**Computed elastic constant C44, shear modulus and elastic constant C33: crystals that contain hafnium**

For 11 crystals that contain hafnium, the elastic constant C44, shear modulus and elastic constant C33 were calculated with SevenNet-0+D3(BJ). The calculations were run in SevenNet, and the results are collected in the table.

```
crystal            C44 (GPa)  shear modulus (GPa)  C33 (GPa)
ZrHfTiGeO8 (I-4)        50.4                54.60        318
HfSe2 (CdI2 type)       11.4                20.35         44
HfCdO3 (R3c)            73.6                69.88        207
HfSi2SnO8 (I-4m2)       88.0                95.20        443
ZrHfSe4 (I-4m2)         15.0                23.51         37
HfSi6C7 (R3m)           44.1                80.17        423
HfSeS (P3m1)            14.9                25.50         60
ZrHfSiGeO8 (I-4)        79.2                91.86        338
ZrHfS4 (I-4m2)          18.7                31.39         50
ZrHfO4 (I-4m2)          24.2                43.10        213
Zr3HfS8 (I-42m)          5.2                15.42         80
```

When the crystals are compared by shear modulus, those with the higher values are mostly found to have a higher elastic constant C44 too. This does not hold for every pair. HfSi6C7 has a higher shear modulus than ZrHfTiGeO8 (80.17 GPa against 54.60 GPa), but a lower elastic constant C44 (44.1 GPa against 50.4 GPa). For HfSi2SnO8, a shear modulus of 95.20 GPa is calculated, which is the highest in the table. The lowest shear modulus is that of Zr3HfS8, 15.42 GPa. It should be kept in mind that some of these crystals exist only on paper. Calculations of this kind do not establish whether they can be made.